## Computed longitudinal speed of sound and elastic constant C44 of crystals that contain niobium

The table lists the longitudinal speed of sound and elastic constant C44 of 10 crystals that contain niobium, all calculated with SevenNet-l3i5 in SevenNet.

```
crystal       structure  longitudinal speed of sound (km/s)  C44 (GPa)
K2NbSbO6          Fm-3m                                7.94       87.8
ZrHfNbN3           I4mm                                6.56       81.1
Nb3Si             Pm-3n                                6.33       71.7
Ba2YNbO6         P4/mmm                                6.22       54.6
YNbGe2O8            I-4                                6.91       44.1
NbSiC2              R3m                                7.58       40.6
Li2TaNbS6           R-3                                4.81       39.4
NaNb2CuO6            R3                                5.93       31.2
NbCoSi     half-Heusler                                5.86       27.9
CsNbO3             P4mm                                4.63       22.3
```

The longitudinal speed of sound and the elastic constant C44 broadly go together: crystals whose longitudinal speed of sound is higher mostly have a higher elastic constant C44. The tendency fails for NbSiC2 relative to Nb3Si: the longitudinal speed of sound is higher for NbSiC2 (7.58 km/s, as against 6.33 km/s), whereas the elastic constant C44 is lower (40.6 GPa, as against 71.7 GPa). The longitudinal speed of sound ranges from 4.63 km/s for CsNbO3 to 7.94 km/s for K2NbSbO6.